### Crystals of space group I4/mmm, elastic constant C44, Debye temperature and maximum zone-centre phonon frequency without LO shift

This table holds the calculated elastic constant C44, Debye temperature and maximum zone-centre phonon frequency without LO shift of 10 crystals of space group I4/mmm. The calculations were done in UPET at the PET-OMAD-S level.

| crystal | C44 (GPa) | elastic Debye temperature (K) | max. phonon at Γ, no LO shift (cm⁻¹) |
|---|---|---|---|
| NbGe2 | 123.5 | 443 | 204.66 |
| Sn4PbS5 | 11.2 | 240 | 205.69 |
| Nb2Mo | 41.5 | 314 | 225.17 |
| W4Mo3 | 102.9 | 354 | 258.33 |
| SrAl2Ag2 | 25.2 | 241 | 309.76 |
| NbAl3 | 83.8 | 565 | 336.85 |
| TaAl3 | 87.2 | 454 | 339.94 |
| VAl3 | 90.8 | 661 | 380.00 |
| YGaIn2N4 | 125.2 | 534 | 576.98 |
| Ti2VCN2 | 143.3 | 883 | 710.13 |

In most cases, the crystal with the higher Debye temperature also has the higher maximum zone-centre phonon frequency without LO shift. An exception: NbGe2 has a Debye temperature of 443 K and SrAl2Ag2 one of 241 K, so the Debye temperature of NbGe2 is higher. Even so, the maximum zone-centre phonon frequency without LO shift of NbGe2 (204.66 cm⁻¹) is lower than that of SrAl2Ag2 (309.76 cm⁻¹). Of all crystals here, NbGe2 comes out with the lowest maximum zone-centre phonon frequency without LO shift, 204.66 cm⁻¹. At the other end is Ti2VCN2, with 710.13 cm⁻¹. Stepping down the group in VAl3 380.00 cm⁻¹, NbAl3 336.85 cm⁻¹, TaAl3 339.94 cm⁻¹, the maximum zone-centre phonon frequency without LO shift goes up at some steps and down at others.